Listed: mean nearest-neighbour distance and surface energy of 14 films that contain mercury, computed with PET-MAD-S 1.6+D3(BJ) in UPET.

| crystal | crystal structure | film | mean nearest-neighbour distance (Å) | surface energy (J/m²) |
|---|---|---|---|---|
| MgZn3Hg2O6(100) | C2 | 5.1 Å | 1.8987 | 0.852 |
| Cd5HgS6(010) | Cm | 6.3 Å | 2.4807 | 0.607 |
| CdHgS2(100) | Pmn2_1 | 6.3 Å | 2.4657 | 0.457 |
| MgHg2Te2S(100) | Imm2 | 6.7 Å | 2.6238 | 0.428 |
| Mg2HgTe2Se(100) | Imm2 | 9.0 Å | 2.6670 | 0.418 |
| Cd3Hg2SeS4(100) | I-4m2 | 4.2 Å | 2.4743 | 0.408 |
| CdHgTeS(11-20) | R3m | 6.6 Å | 2.5851 | 0.375 |
| Zn2BeHg2Te5(11-20) | R3m | 6.6 Å | 2.5949 | 0.369 |
| Cd2HgTe2Se(010) | Imm2 | 9.2 Å | 2.7011 | 0.357 |
| HgSe(11-20) | wurtzite | 6.6 Å | 2.6141 | 0.319 |
| Cd2HgTe2S(010) | Imm2 | 4.5 Å | 2.6288 | 0.315 |
| Hg2TeSe(11-20) | R3m | 9.1 Å | 2.6589 | 0.281 |
| CdHg4Te5(11-20) | R3m | 4.6 Å | 2.7555 | 0.271 |
| KHgSe(001) | C2/m | 14.5 Å | 2.9275 | 0.259 |

A tendency is seen: as the surface energy rises, the mean nearest-neighbour distance mostly falls. Compare Mg2HgTe2Se(100) (surface energy 0.418 J/m², mean nearest-neighbour distance 2.6670 Å) with HgSe(11-20) (surface energy 0.319 J/m², mean nearest-neighbour distance 2.6141 Å). Mg2HgTe2Se(100) has the higher surface energy, yet the larger mean nearest-neighbour distance. One more exception concerns MgHg2Te2S(100) and CdHgTeS(11-20). The surface energy is higher for MgHg2Te2S(100) (0.428 J/m²) than for CdHgTeS(11-20) (0.375 J/m²), while the mean nearest-neighbour distance of MgHg2Te2S(100) (2.6238 Å) is larger than that of CdHgTeS(11-20) (2.5851 Å).